Here we collect calculated surface energy and work function for 17 films that contain zirconium. The calculations used r2SCAN and were run in VASP 6.6.1.

| crystal | crystal structure | film | surface energy (J/m²) | work function (eV) |
|---|---|---|---|---|
| ZrAg5(110) | P4/mmm | 8.3 Å | 1.19 | 4.0 |
| ScZrGa2Ge2(010) | Amm2 | 3.9 Å | 1.20 | 4.1 |
| Zr3AlIn2(110) | P4/mmm | 8.7 Å | 1.41 | 3.9 |
| ZrTiN2(110) | P4/mmm | 6.6 Å | 1.46 | 2.3 |
| ZrH(101) | P4_2/mmc | 10.8 Å | 1.63 | 3.9 |
| Zr6ZnSb2(10-10) | P-62m | 13.2 Å | 1.68 | 3.7 |
| Zr2TaSiC4(11-20) | P3m1 | 5.1 Å | 1.71 | 3.5 |
| Zr2Fe(101) | I4/mcm | 4.2 Å | 1.78 | 3.6 |
| ZrAl2(10-10) | P6_3/mmc | 9.1 Å | 1.80 | 3.8 |
| ZrHf2CN2(110) | I4mm | 4.5 Å | 1.82 | 2.5 |
| Zr2Ir(101) | I4/mcm | 6.4 Å | 1.89 | 3.8 |
| ZrPtSn(110) | half-Heusler | 11.3 Å | 1.91 | 4.2 |
| Zr3Ti3SiGe2(10-10) | P-62m | 6.1 Å | 2.28 | 3.6 |
| ZrO(10-10) | P-62m | 16.7 Å | 2.46 | 3.7 |
| Zr3C2(0001) | R-3c | 5.4 Å | 2.51 | 4.2 |
| ZrHfTiN3(11-20) | P3m1 | 7.8 Å | 2.86 | 3.1 |
| ZrCoBC(100) | P4/nmm | 6.7 Å | 3.02 | 4.3 |

The work function and the surface energy do not appear to be related in any clear way for these crystals. The surface energy is highest for ZrCoBC(100) (3.02 J/m²) and lowest for ZrAg5(110) (1.19 J/m²).